# Computed change in volume per atom and distance to the site's neighbours for germanium-doped crystals that contain tellurium

The table below lists the change in volume per atom and distance to the site's neighbours of 14 germanium-doped crystals that contain tellurium, calculated at the rVV10 level with the unnamed plane-wave code.

```
crystal,crystal structure,defect,change in volume (%),mean distance to neighbours (Å)
WTe2,P6_3/mmc,"Ge-doped, cell of 24 atoms",-0.10,2.54
Zn3In2Te6,P3m1,"Ge-doped, cell of 33 atoms",-0.46,2.87
Sb2TeSe2,R3m,"Ge-doped, cell of 35 atoms",-0.99,2.92
MgSiTe3,R3m,"Ge-doped, cell of 35 atoms",0.53,2.95
Bi4Te3Se3,Cm,"Ge-doped, cell of 30 atoms",-1.52,3.02
In3Te4,R-3m,"Ge-doped, cell of 28 atoms",-0.63,3.04
Bi3SbTe5Se,Cm,"Ge-doped, cell of 40 atoms",-0.83,3.07
Bi4Sb2Te8S,C2/m,"Ge-doped, cell of 30 atoms",-1.57,3.09
Sn2Sb2Te4S,P-3m1,"Ge-doped, cell of 36 atoms",-1.34,3.10
SnSb4Te7,P-3m1,"Ge-doped, cell of 36 atoms",-1.17,3.10
Bi4Sb2Te9,C2/m,"Ge-doped, cell of 30 atoms",-1.24,3.11
Bi2Te3,R-3m,"Ge-doped, cell of 35 atoms",-1.44,3.12
BiSbTe3,R3m,"Ge-doped, cell of 35 atoms",-1.53,3.12
Bi3SbTe6,R3m,"Ge-doped, cell of 40 atoms",-1.30,3.13
```

The distance to the site's neighbours tends to decrease as the change in volume per atom increases, so that crystals whose change in volume per atom is larger mostly show a smaller distance to the site's neighbours. Not all pairs follow the trend. For Ge-doped Bi3SbTe6, the change in volume per atom is larger than for Ge-doped Bi4Sb2Te8S (-1.30 % against -1.57 %), while the distance to the site's neighbours of Ge-doped Bi3SbTe6 (3.13 Å) is larger than that of Ge-doped Bi4Sb2Te8S (3.09 Å).